### Crystals of space group P4/mmm: mean nearest-neighbour distance, density and minimum direct gap

For 11 crystals of space group P4/mmm, the table lists mean nearest-neighbour distance, density and minimum direct gap as calculated at the PBE level in CP2K 2026.2. Because PBE usually gives slightly larger volumes than measured, the densities here are likely slightly too low.

| crystal | mean nearest-neighbour distance (Å) | density (g/cm³) | minimum direct gap (eV) |
|---|---|---|---|
| SrCdF4 | 2.4349 | 5.0 | 4.1 |
| SrHfAl2O6 | 1.9913 | 6.7 | 2.8 |
| CaZrSeO2 | 2.3777 | 4.3 | 2.5 |
| Zr2HfPb3O9 | 2.2567 | 8.5 | 2.4 |
| NaLaTi2O6 | 2.0976 | 4.9 | 2.1 |
| Rb2Zr2O5 | 2.2635 | 4.6 | 1.9 |
| ZrTiO4 | 2.1453 | 5.4 | 1.4 |
| K2PdCl4 | 2.6171 | 2.5 | 1.4 |
| Cs2SnPbBr6 | 3.2267 | 4.1 | 1.1 |
| RbLaZr2S6 | 2.6879 | 4.0 | 0.6 |
| Ca3BN3 | 1.9139 | 2.7 | 0.5 |

I see a general tendency for density and minimum direct gap to increase together. ZrTiO4 goes against this. Its density is higher than that of CaZrSeO2 (5.4 g/cm³ against 4.3 g/cm³), yet its minimum direct gap is smaller (1.4 eV against 2.5 eV).